# Volume per atom and density of states near the Fermi level of crystals that contain cobalt

Calculations with PBEsol in VASP gave the volume per atom and density of states near the Fermi level of 14 crystals that contain cobalt shown in the table.

```
crystal,volume per atom (Å³),DOS within 0.2 eV of the Fermi level (states/eV per atom)
CoNiIrSi6 (P3m1),13.6,0.231
TiCoBi2O6 (Fm-3m),11.2,0.349
Ba2FeCoO6 (Fm-3m),11.8,0.489
Hf2MnCo (P4/mmm),14.9,0.576
Ti4AlCoN2 (P-6m2),12.1,0.726
FeCo2Pd (P2/m),11.8,0.886
Al2CoNi2 (Imm2),11.6,0.936
Co2Ir (P-3m1),11.9,0.954
Fe3Co2Pt (P-3m1),11.9,1.051
CoNi2Ru3Si3 (I-4m2),13.5,1.088
FeCo3 (Pmm2),10.5,1.156
Co2NiRu3 (Cmmm),11.8,1.245
CoNi2Ru (P3m1),11.3,1.347
Co2AgSn (F-43m),14.4,1.404
```

Volume per atom ranges from 10.5 Å³ for FeCo3 to 14.9 Å³ for Hf2MnCo. In this table, density of states near the Fermi level does not follow volume per atom in any clear way.